# Computed bulk modulus, maximum zone-centre phonon frequency without LO shift and shear modulus for crystals of space group Imm2

The table lists the bulk modulus, maximum zone-centre phonon frequency without LO shift and shear modulus of 9 crystals of space group Imm2, calculated with PBEsol in the unnamed plane-wave code.

| crystal | bulk modulus (GPa) | max. phonon at Γ, no LO shift (cm⁻¹) | shear modulus (GPa) |
|---|---|---|---|
| VWN2 | 385.68 | 653.46 | 250.74 |
| WMo3C4 | 382.06 | 739.38 | 268.49 |
| TaNb3N4 | 347.17 | 663.85 | 215.29 |
| HfTaVC3 | 296.03 | 706.01 | 209.22 |
| ZrNb2CN2 | 294.62 | 650.53 | 171.03 |
| Zn3Hg2Se5 | 58.80 | 220.89 | 21.92 |
| Ag2GeTeS2 | 58.54 | 379.32 | 15.90 |
| In5Sb2P3 | 54.67 | 322.02 | 26.50 |
| AlGa4Bi5 | 42.10 | 277.41 | 20.31 |

On the whole, the maximum zone-centre phonon frequency without LO shift rises with the shear modulus, though not in every case. The tendency does not hold for VWN2 and HfTaVC3: the shear modulus of VWN2 is higher (250.74 GPa against 209.22 GPa), but its maximum zone-centre phonon frequency without LO shift, 653.46 cm⁻¹, is lower than that of HfTaVC3, 706.01 cm⁻¹. Of the crystals listed, WMo3C4 has the highest maximum zone-centre phonon frequency without LO shift, at 739.38 cm⁻¹, and Zn3Hg2Se5 the lowest maximum zone-centre phonon frequency without LO shift, at 220.89 cm⁻¹. The mean maximum zone-centre phonon frequency without LO shift is 698.64 cm⁻¹ for the 3 crystals that contain carbon and 419.49 cm⁻¹ for all others. Calculations of this kind do not show whether all of these crystals can be made, and some exist only on paper.